This table lists the Drude plasma energy, basal-plane product of resistivity and mean free path and elastic constant C13 of 9 crystals that contain aluminium. All values were calculated with PBEsol in VASP.

```
crystal,structure,Drude plasma energy (eV),basal-plane product of resistivity and mean free path (×10⁻¹⁶ Ω m²),C13 (GPa)
VAlC2,R-3m,4.69,11.72,156.6
TaAl,P4/mmm,5.34,16.17,115.8
AlCo2Ir,P4/mmm,5.22,5.98,207.8
Al3Ni,P-6m2,6.39,9.73,77.2
Al3CuAg,P3m1,6.05,12.39,61.4
AlCu2Mo3,P4/mmm,5.09,7.64,170.3
AlMo3,P4/mmm,4.84,11.30,191.0
Al3Ni2Rh,P-3m1,6.23,8.32,103.8
AlNi2Cu,P4/mmm,3.99,22.79,161.6
```

A rough rule holds in this set. A higher elastic constant C13 tends to come with a lower Drude plasma energy. Treat it as a tendency only. Not every pair follows the trend. For AlCo2Ir the elastic constant C13 is 207.8 GPa and the Drude plasma energy is 5.22 eV. For VAlC2 they are 156.6 GPa and 4.69 eV. So AlCo2Ir has the higher elastic constant C13, but its Drude plasma energy is higher. Start with the extremes. AlCo2Ir has the highest elastic constant C13 in the table, at 207.8 GPa. Al3CuAg has the lowest, at 61.4 GPa.